For 14 crystals that contain nitrogen, the density, minimum direct gap and mean nearest-neighbour distance below were computed with r2SCAN+D3(BJ) using the unnamed code. The mean atomic mass follows directly from the formula.

| crystal | density (g/cm³) | minimum direct gap (eV) | mean atomic mass (u) | mean nearest-neighbour distance (Å) |
|---|---|---|---|---|
| ZnSiN2 (P3m1) | 4.881 | 1.253 | 30.4 | 1.77 |
| GaInN2 (R-3m) | 8.119 | 1.257 | 53.1 | 2.18 |
| Na3V6N11 (P4bm) | 3.228 | 1.402 | 26.4 | 1.90 |
| HC4BrN (P-1) | 2.511 | 1.647 | 20.4 | 1.34 |
| Sc4InN5 (C2/m) | 5.267 | 1.662 | 36.5 | 2.22 |
| H11C16N3 (P-1) | 1.427 | 1.988 | 8.2 | 1.16 |
| H5C5SN3 (P-1) | 1.585 | 2.117 | 9.9 | 1.18 |
| H2C8SNF3 (P-1) | 1.898 | 2.438 | 13.4 | 1.30 |
| Zn4SiGe3N8 (P1) | 5.575 | 2.493 | 38.7 | 1.85 |
| AuC2N3 (Cmcm) | 5.308 | 2.527 | 43.8 | 1.31 |
| HgH4C3Br2N (P-1) | 4.104 | 2.922 | 37.7 | 1.52 |
| ScInN2 (R-3m) | 6.572 | 3.111 | 46.9 | 2.26 |
| FeSn2C6N6 (P-3) | 3.174 | 3.916 | 30.0 | 1.36 |
| LiC2N3 (Cmcm) | 1.845 | 4.537 | 12.2 | 1.36 |

The density ranges from 1.427 g/cm³ for H11C16N3 to 8.119 g/cm³ for GaInN2. In most pairs of crystals, the one with the higher density also has the higher mean atomic mass.

Compare ZnSiN2 and HgH4C3Br2N: the density is 4.881 g/cm³ against 4.104 g/cm³, so higher for ZnSiN2, but the mean atomic mass of ZnSiN2, 30.4 u, is lower than the 37.7 u of HgH4C3Br2N. HgH4C3Br2N is less dense than ZnSiN2 although its atoms are heavier, because they take up more room: 15.245 Å³ per atom against 10.331 Å³. Mean density: 6.653 g/cm³ for the 3 crystals that contain indium, 3.231 g/cm³ for the rest. These calculations do not show whether all of these crystals can be made. Some exist only on paper.